Calculated electron affinity and ionisation energy across films with (11-20) faces

The table below collects the calculated electron affinity and ionisation energy of 9 films with (11-20) faces, obtained with WC in GPAW 26.7.0. All structures had first been relaxed with PBEsol.

| crystal | crystal structure | film | electron affinity (eV) | ionisation energy (eV) |
|---|---|---|---|---|
| Mg3HgTe2S2(11-20) | P3m1 | 6.5 Å | 3.49 | 5.552 |
| Mg3Te2S(11-20) | P-3m1 | 4.0 Å | 3.53 | 5.210 |
| ZnSe(11-20) | wurtzite | 6.0 Å | 3.55 | 5.937 |
| MgZnO2(11-20) | P3m1 | 9.8 Å | 3.67 | 5.763 |
| MgZnSe2(11-20) | R3m | 10.2 Å | 3.77 | 5.907 |
| AlBPN(11-20) | R3m | 7.9 Å | 4.26 | 5.165 |
| BiSb(11-20) | R3m | 11.1 Å | 4.33 | 4.396 |
| AlSb(11-20) | wurtzite | 6.5 Å | 4.40 | 4.923 |
| In3SbPN(11-20) | P3m1 | 6.1 Å | 4.44 | 4.578 |

- Broadly, the electron affinity and the ionisation energy move in opposite directions, with some exceptions.
- An exception appears with MgZnSe2(11-20) and Mg3Te2S(11-20). Although MgZnSe2(11-20) has the larger electron affinity (3.77 eV against 3.53 eV), its ionisation energy of 5.907 eV is higher than the 5.210 eV of Mg3Te2S(11-20).
- ZnSe(11-20) and Mg3HgTe2S2(11-20) likewise run against the tendency, since ZnSe(11-20) combines a larger electron affinity (3.55 eV versus 3.49 eV for Mg3HgTe2S2(11-20)) with an ionisation energy of 5.937 eV, which is higher than the 5.552 eV found for Mg3HgTe2S2(11-20).
- Averaged over the 3 crystals that contain antimony, the ionisation energy comes to 4.632 eV, while the others average 5.589 eV.
- At the top of the range in ionisation energy stands ZnSe(11-20) with 5.937 eV, while BiSb(11-20), with 4.396 eV, sits at the bottom.